For 9 crystals of space group Pmm2 that contain molybdenum, the table gives formation energy and transverse speed of sound. The values come from PET-OMat-S calculations that I run in UPET 0.3.1. No calculation goes into the mean atomic mass. The formula fixes it.

| crystal | formation energy (eV/atom) | mean atomic mass (u) | transverse speed of sound (km/s) |
|---|---|---|---|
| NbPtIrMo5 | -0.1590 | 120.0 | 2.447 |
| Nb3AlNiMo3 | -0.1070 | 81.5 | 3.006 |
| Ti2VMoSi4 | -0.3862 | 44.4 | 3.580 |
| NbMoN2 | -0.7850 | 54.2 | 4.634 |
| TaMoN2 | -0.8251 | 76.2 | 3.959 |
| VMoN2 | -0.8501 | 43.7 | 5.053 |
| Ti3MoSi4 | -0.4371 | 44.0 | 3.575 |
| Nb7MoN8 | -0.9631 | 53.6 | 4.628 |
| Ti2NbMoSi8 | -0.4197 | 42.4 | 3.716 |

I see a tendency for the transverse speed of sound to be lower in crystals whose formation energy is higher. Nb3AlNiMo3 and NbPtIrMo5 go against this: Nb3AlNiMo3 has the higher formation energy (-0.1070 eV/atom against -0.1590 eV/atom), yet its transverse speed of sound is higher, 3.006 km/s against 2.447 km/s.

Averaged over the crystals that contain nitrogen, 4 in all, the transverse speed of sound is 4.569 km/s. For the rest it is 3.265 km/s. NbPtIrMo5 has the lowest transverse speed of sound, 2.447 km/s, and VMoN2 the highest, 5.053 km/s.